All values in the table are calculated. They cover the gap between filled and empty levels and maximum atomic spin moment of 17 point defects in crystals that contain nitrogen and come from PBE0 runs in VASP. All structures were relaxed with r2SCAN before these calculations.

| crystal | crystal structure | defect | gap between filled and empty levels (eV) | max. spin moment of an atom (μB) |
|---|---|---|---|---|
| MgSiN2 | I-42d | Si-on-N antisite, cell of 32 atoms | 1.570 | 0.248 |
| Li2MnN2 | P-3m1 | Mn vacancy, cell of 44 atoms | 1.063 | 3.153 |
| Li5NCl2 | R-3m | C-doped, cell of 32 atoms | 0.000 | 0.374 |
| ScAl2N3 | P6_3mc | 4.17% C | 2.558 | 0.352 |
| InAlN2 | R3m | C-doped, cell of 28 atoms | 0.000 | 0.266 |
| BN | wurtzite | B vacancy, cell of 47 atoms | 2.788 | 0.482 |
| Si3Ge3N8 | Cc | Si vacancy (site 1 of 3), cell of 27 atoms | 0.000 | 0.704 |
| Zr3Sn3N8 | R-3m | Zr vacancy (6-fold site), cell of 27 atoms | 0.000 | 0.428 |
| GaAlN2 | P3m1 | Mn-doped, cell of 48 atoms | 1.979 | 3.680 |
| Sc4InN5 | R-3m | Sc vacancy (site 2 of 2), cell of 29 atoms | 0.000 | 0.263 |
| AlIn2N3 | P3m1 | In vacancy (site 2 of 2), cell of 23 atoms | 2.001 | 0.587 |
| Si3N4 | P6_3/m | Cd-doped, cell of 42 atoms | 1.383 | 0.511 |
| NaSi2N3 | Cmc2_1 | N vacancy (3-fold site), cell of 35 atoms | 2.337 | 0.168 |
| Ga5InN6 | P3m1 | N vacancy (site 5 of 6), cell of 47 atoms | 0.221 | 0.108 |
| GaInN2 | I-42d | Ga vacancy, cell of 31 atoms | 0.818 | 0.503 |
| SiGeSnN4 | Imma | Ga-doped, cell of 28 atoms | 0.000 | 0.116 |
| Si5GeN8 | Pm | Si-on-N antisite (site 8 of 8), cell of 28 atoms | 2.208 | 0.262 |

The values give no clear sign that maximum atomic spin moment and gap between filled and empty levels are connected in this set. C-doped InAlN2 and the Si-on-N antisite in Si5GeN8 are close in maximum atomic spin moment, 0.266 μB against 0.262 μB, but not in gap between filled and empty levels, 0.000 eV against 2.208 eV.